### Table of lattice parameter a and density for crystals of space group R3m that contain carbon

The following table contains calculated lattice parameter a and density for 11 crystals of space group R3m that contain carbon. The calculations were done with CHGNet 0.3.0 in the chgnet package.

| crystal | a (Å) | density (g/cm³) |
|---|---|---|
| HfVSiC | 3.12 | 8.239 |
| HfTaCN | 3.18 | 13.875 |
| HfTiSiC | 3.22 | 7.640 |
| Si3C | 3.28 | 2.837 |
| HfVCN | 3.11 | 10.115 |
| Si2GeC | 3.31 | 4.007 |
| Zr2Ti2CN3 | 3.17 | 6.197 |
| Si6SnC7 | 3.15 | 3.925 |
| HfNbCN | 3.19 | 10.594 |
| HfTiCN | 3.16 | 9.473 |
| NbSi6C7 | 3.12 | 3.731 |

The densities show no clear dependence on the lattice parameters a in this table. I obtain the largest lattice parameter a for Si2GeC, with 3.31 Å, and the smallest for HfVCN, with 3.11 Å. Replacing one element by the elements below it in the same group does not change the lattice parameter a in one direction, as the series HfVCN 3.11 Å, HfNbCN 3.19 Å, HfTaCN 3.18 Å shows.